This section reports calculated values of the surface energy and mean nearest-neighbour distance for 9 films with (110) faces. All calculations were carried out in UPET at the PET-OMAD-S level.

```
crystal,crystal structure,film,surface energy (J/m²),mean nearest-neighbour distance (Å)
InN(110),zinc blende,7.1 Å,1.4,2.105
ScAg2(110),I4/mmm,7.6 Å,1.2,2.831
Li3Cd(110),Fm-3m,9.3 Å,0.5,2.801
Cu2AuSn3(110),C2/m,12.4 Å,0.9,2.603
TiVSi4(110),F222,6.0 Å,2.6,2.436
Pd8Mo(110),I4/mmm,5.8 Å,1.7,2.657
Ca(110),fcc,13.5 Å,0.5,3.785
Li3Ag2(110),P4/mmm,8.9 Å,0.6,2.686
TaB(110),rock salt,11.4 Å,4.1,2.242
```

The largest mean nearest-neighbour distance in the table belongs to Ca(110) (3.785 Å), whereas the smallest mean nearest-neighbour distance is found for InN(110) (2.105 Å). Crystals with a higher surface energy tend to have a smaller mean nearest-neighbour distance, although the relation is not strict. The trend does not hold for all pairs. The surface energy of ScAg2(110) is higher than that of Li3Ag2(110) (1.2 J/m² against 0.6 J/m²), but its mean nearest-neighbour distance is larger (2.831 Å against 2.686 Å).